Here we look at 6 crystals that contain selenium. For each one the table gives band gap, maximum zone-centre phonon frequency without LO shift and minimum optical phonon frequency, calculated with r2SCAN using VASP.

| crystal | band gap (eV) | max. phonon at Γ, no LO shift (cm⁻¹) | min. optical phonon at Γ (cm⁻¹) |
|---|---|---|---|
| CsKCdSe2 (P-4m2) | 1.25 | 142.4 | 49 |
| ThSe2 (Pnma) | 1.03 | 201.2 | 38 |
| Pb3Se2S (P-3m1) | 0.68 | 202.4 | 33 |
| Pb2TeSe (P4mm) | 0.67 | 106.0 | -41 |
| CuBiSeO (P4/nmm) | 0.55 | 419.2 | 42 |
| SiSe2 (rutile) | 0.00 | 437.9 | -195 |

- The band gap is largest for CsKCdSe2 (1.25 eV) and smallest for SiSe2 (0.00 eV).
- For most crystals here, the band gap and the minimum optical phonon frequency change in the same direction. A larger band gap usually comes with a higher minimum optical phonon frequency.
- The tendency does not hold everywhere. Take Pb3Se2S and CuBiSeO. The band gap of Pb3Se2S is 0.68 eV and that of CuBiSeO is 0.55 eV, so Pb3Se2S has the larger band gap. Even so, the minimum optical phonon frequency of Pb3Se2S is lower than that of CuBiSeO, 33 cm⁻¹ compared with 42 cm⁻¹.

Read the negative entries with care. Each one marks an imaginary frequency, so the structure, as given, is not stable.